Band gaps of crystals of space group Fm-3m

The table holds band gaps for 10 crystals of space group Fm-3m. The values come from PBE calculations run in Quantum ESPRESSO. Before these calculations, each structure was relaxed with PBEsol. Mean atomic mass comes from the formula alone, not from the calculations.

```
crystal	mean atomic mass (u)	band gap (eV)
Ba2YTaO6	64.05	3.53
BaSrZr2O6	50.34	3.31
LuYAl2O6	41.38	3.06
Ba2TaBiO6	76.06	2.63
Rb2LiMoF6	38.78	2.10
Cs2CuBiBr6	101.78	0.58
InTl2BiF6	84.65	0.35
MnFeNi6	57.87	0.00
K2AgWBr6	84.93	0.00
BaSrCr2O6	42.49	0.00
```

The mean band gap is 2.51 eV among the 5 crystals that contain oxygen and 0.61 eV among the rest. Band gap does not follow mean atomic mass in any clear way across these crystals.

The list may include crystals that cannot be made. Such calculations do not decide this, and some entries exist only on paper.